### Volume per atom and basal-plane lattice thermal conductivity at 300 K of crystals of space group P3m1 from calculation

For 14 crystals of space group P3m1 I calculated the volume per atom and basal-plane lattice thermal conductivity at 300 K with PET-OMAD-S, running the calculations in UPET 0.3.1. The results are in the table that follows. I did not calculate the mean atomic mass. It comes directly from the chemical formula.

| crystal | volume per atom (Å³) | mean atomic mass (u) | basal-plane lattice thermal conductivity at 300 K (W/(m K)) |
|---|---|---|---|
| AlGa2N3 | 11.08 | 35 | 136.7 |
| MgCd2O3 | 14.70 | 50 | 13.2 |
| AlBAs2 | 18.10 | 47 | 52.7 |
| Ga4AsP3 | 20.73 | 56 | 40.5 |
| Zn3CdSeS3 | 21.25 | 60 | 10.7 |
| Ga3AlAs4 | 22.77 | 67 | 27.7 |
| Ga6Sb2AsP3 | 23.15 | 69 | 16.2 |
| Al6Sb2AsP3 | 23.48 | 48 | 24.1 |
| Cd3HgS4 | 24.89 | 83 | 3.7 |
| ZnCdSe2 | 25.19 | 84 | 4.3 |
| Cd3HgSe4 | 28.32 | 107 | 1.9 |
| AlGa3Sb4 | 28.66 | 90 | 24.0 |
| In6Sb2AsP3 | 28.75 | 92 | 7.0 |
| Cd3HgTe4 | 34.36 | 131 | 1.6 |

The highest basal-plane lattice thermal conductivity at 300 K in the table belongs to AlGa2N3, at 136.7 W/(m K), and the lowest to Cd3HgTe4, at 1.6 W/(m K). On the whole, the basal-plane lattice thermal conductivity at 300 K is lower where the mean atomic mass is higher, though not in every case.

The tendency does not hold for Ga3AlAs4 and MgCd2O3. The mean atomic mass of Ga3AlAs4 is 67 u and that of MgCd2O3 is 50 u, but the basal-plane lattice thermal conductivity at 300 K of Ga3AlAs4, 27.7 W/(m K), is higher than the 13.2 W/(m K) of MgCd2O3. For Cd3HgS4 3.7 W/(m K), Cd3HgSe4 1.9 W/(m K), Cd3HgTe4 1.6 W/(m K), where one element is replaced by the next heavier member of its group, the basal-plane lattice thermal conductivity at 300 K goes down every time.